# Elastic constant C44, lattice parameter a and Poisson's ratio for crystals with the cubic Laves structure: calculated values

For 9 crystals with the cubic Laves structure, the elastic constant C44, lattice parameter a and Poisson's ratio were calculated with PET-OMat-S, using UPET 0.3.1, and are collected in the following table.

```
crystal,C44 (GPa),a (Å),Poisson's ratio
CsBi2,13,9.83,0.3052
RbBi2,14,9.70,0.3117
KBi2,14,9.60,0.3269
NaBi2,11,9.40,0.4306
BaAl2,39,8.54,0.1599
LaAl2,42,8.15,0.1974
NbOs2,121,7.31,0.3595
ScCo2,61,6.89,0.3182
Co2Mo,126,6.60,0.2407
```

The lattice parameter a and the elastic constant C44 broadly run in opposite directions: the crystals with a larger lattice parameter a mostly have a lower elastic constant C44. Against this tendency, RbBi2 has a larger lattice parameter a than NaBi2 (9.70 Å against 9.40 Å) and still a higher elastic constant C44 (14 GPa against 11 GPa).